We calculate volume per atom and density for 19 crystals of space group I4_1/amd with PET-MAD-S 1.6, using UPET 0.3.1, and list them below.

| crystal | volume per atom (Å³) | density (g/cm³) |
|---|---|---|
| Sn | 27.6 | 7.1 |
| In | 26.9 | 7.1 |
| HfTiSe4 | 26.0 | 5.8 |
| BaSi2 | 25.9 | 4.1 |
| Si2Sn | 24.6 | 3.9 |
| ZrS2 | 24.0 | 3.6 |
| In2S3 | 23.9 | 4.5 |
| LaGe2 | 23.6 | 6.7 |
| NaBiS2 | 23.4 | 5.3 |
| InAgSe2 | 22.6 | 7.0 |
| TiAl2 | 15.7 | 3.6 |
| NbCu | 15.1 | 8.6 |
| ZrO2 | 14.4 | 4.7 |
| Ti2N | 12.6 | 4.8 |
| TiSnO4 | 12.1 | 5.3 |
| YPO4 | 12.0 | 4.3 |
| ZrTiC2 | 11.8 | 5.8 |
| ZnCdO2 | 11.5 | 7.6 |
| TiO2 | 11.3 | 3.9 |

The table shows no consistent connection between density and volume per atom. Density equals the mean atomic mass divided by the volume per atom. With mass in u and volume in Å³, multiplying by 1.6605 gives g/cm³.